This page gathers distance to the site's neighbours, change in volume per atom and gap between filled and empty levels for 6 phosphorus-doped crystals. None of these numbers are measured. They come from PBEsol calculations run in VASP.

```
crystal,crystal structure,defect,mean distance to neighbours (Å),change in volume (%),gap between filled and empty levels (eV)
Al2SbAs,P3m1,"P-doped, cell of 36 atoms",2.44,-0.6,0.267
Be2C,antifluorite,"P-doped, cell of 24 atoms",2.08,8.4,0.000
Zn2TeSe,P-4m2,"P-doped, cell of 32 atoms",2.30,-2.5,0.000
Mg8SiGe3,Pm-3m,"P-doped, cell of 24 atoms",2.77,-1.4,0.000
Al2Ga3As5,Cm,"P-doped, cell of 30 atoms",2.38,-0.8,1.057
Al3SbAs2,P3m1,"P-doped, cell of 24 atoms",2.39,-3.1,0.789
```

In this table there is no clear relation between distance to the site's neighbours and gap between filled and empty levels. Crystals that contain aluminium (3 of them) have a mean gap between filled and empty levels of 0.704 eV, whereas the other crystals average 0.000 eV.